In this exercise we work with 10 aluminium vacancies, whose outward shift of the neighbours and density of states near the Fermi level were computed at the PBEsol level in VASP.

```
crystal   crystal structure                                                defect  mean outward shift of neighbours (Å)  DOS within 0.4 eV of the Fermi level (states/eV per atom)
NbAl6W                 Cmmm            Al vacancy (site 2 of 3), cell of 31 atoms                                 −0.06                                                        0.2
Al5Mo                P6_322            Al vacancy (site 2 of 3), cell of 47 atoms                                 −0.05                                                        0.3
TaAl10Cu                R-3  Al vacancy (next to 9 Al and 3 Cu), cell of 35 atoms                                 −0.02                                                        0.4
YAl3               P6_3/mmc                          Al vacancy, cell of 23 atoms                                 −0.01                                                        0.4
Al7Cu                  C2/m            Al vacancy (site 3 of 4), cell of 23 atoms                                 −0.05                                                        0.4
Al2CoAg              P4/mmm                          Al vacancy, cell of 31 atoms                                  0.05                                                        0.4
Al2NiRu              P4/mmm                          Al vacancy, cell of 31 atoms                                 −0.02                                                        0.5
Hf2Al3                 Fdd2           Al vacancy (11-fold site), cell of 29 atoms                                 −0.05                                                        0.6
AlPt3                I4/mcm                          Al vacancy, cell of 31 atoms                                 −0.02                                                        0.7
Al2CoRu             Heusler                          Al vacancy, cell of 31 atoms                                 −0.05                                                        0.9
```

Of all entries, the Al vacancy in Al2CoRu shows the highest density of states near the Fermi level (0.9 states/eV per atom), while the Al vacancy in NbAl6W shows the lowest (0.2 states/eV per atom). Plotted against each other, outward shift of the neighbours and density of states near the Fermi level would show no clear trend in this table.